**Effective hole mass and effective electron mass in a set of crystals that contain cadmium**

The effective hole mass and effective electron mass shown here for 13 crystals that contain cadmium were obtained by calculation, with PBE as the method and Quantum ESPRESSO 7.5 as the program. The structures used here were not relaxed with the same method. They had been relaxed earlier with PBEsol. The mean atomic mass comes straight from the formula and is not an outcome of the calculations.

```
crystal             hole mass (mₑ)  mean atomic mass (u)  electron mass (mₑ)
Mg3CdO4 (Amm2)               1.294                 31.17                 0.3
CdGeH2O4 (Pm)                1.550                 31.38                 0.3
Zn6Cd2TeSeS6 (Pm)            0.319                 63.50                 0.1
BeCd2Se3 (P3m1)              0.256                 78.46                 0.1
ZnCdHgS3 (P3m1)              0.211                 79.09                 0.1
Zn3CdO4 (Amm2)               0.256                 46.57                 0.1
Zn2CdHgS4 (Cm)               0.287                 71.50                 0.1
MgZn2CdO4 (Amm2)             0.528                 41.43                 0.2
CdPbSeS (R3m)                0.565                107.66                 0.3
MgZnCd2Te4 (I-4)             0.233                103.11                 0.1
MgZnCd2Te4 (P-4m2)           0.230                103.11                 0.1
CdS (wurtzite)               0.341                 72.23                 0.1
MgZnCd2S4 (P3m1)             0.502                 55.34                 0.2
```

The effective hole mass spans from 0.211 mₑ for ZnCdHgS3 up to 1.550 mₑ for CdGeH2O4. If we compare the effective hole mass with the effective electron mass, we find that the two rise together for the most part. Grouping by whether they contain oxygen, we find a mean effective hole mass of 0.907 mₑ for the 4 that do and 0.327 mₑ for those that do not.